The density of states near the Fermi level and Fermi velocity of crystals that contain gallium

For this report, the density of states near the Fermi level and Fermi velocity of 9 crystals that contain gallium were calculated with LAK using VASP 6.6.1, and the results are collected in the following table. Before these calculations, the structures of the crystals had been relaxed with a different method, PBE. The mean atomic mass is included for comparison, and it is obtained from the chemical formula rather than from the calculations.

| crystal | mean atomic mass (u) | DOS within 0.2 eV of the Fermi level (states/eV per atom) | mean Fermi velocity (×10⁵ m/s) |
|---|---|---|---|
| GaNiCuPd (F-43m) | 74.6 | 0.523 | 5.71 |
| Ti2AlGa (Pmmm) | 48.1 | 0.685 | 3.86 |
| MnGaNiAg (P4mm) | 72.8 | 0.512 | 4.44 |
| GaPd3 (Cu3Au type) | 97.2 | 0.791 | 3.53 |
| GaInSbN (Pmm2) | 80.1 | 0.276 | 7.83 |
| GaTlBi2 (P4/mmm) | 173.0 | 0.456 | 7.38 |
| GaFe3 (Cu3Au type) | 59.3 | 0.461 | 4.24 |
| Ga2SbAs (P-4m2) | 84.0 | 0.361 | 11.18 |
| GaNi2Ru (Heusler) | 72.0 | 0.670 | 4.22 |

The Fermi velocity ranges from 3.53 ×10⁵ m/s for GaPd3, which has the lowest Fermi velocity, up to 11.18 ×10⁵ m/s for Ga2SbAs, which has the highest Fermi velocity. The density of states near the Fermi level and the Fermi velocity appear to be inversely linked, since a higher density of states near the Fermi level generally comes with a lower Fermi velocity in this set. GaNiCuPd does not follow this trend, however: its density of states near the Fermi level is higher than that of GaFe3 (0.523 states/eV per atom against 0.461 states/eV per atom), yet its Fermi velocity, 5.71 ×10⁵ m/s, is higher than the 4.24 ×10⁵ m/s of GaFe3. In terms of density of states near the Fermi level, GaTlBi2 and GaFe3 are almost the same (0.456 states/eV per atom against 0.461 states/eV per atom), whereas their Fermi velocity is clearly different (7.38 ×10⁵ m/s against 4.24 ×10⁵ m/s).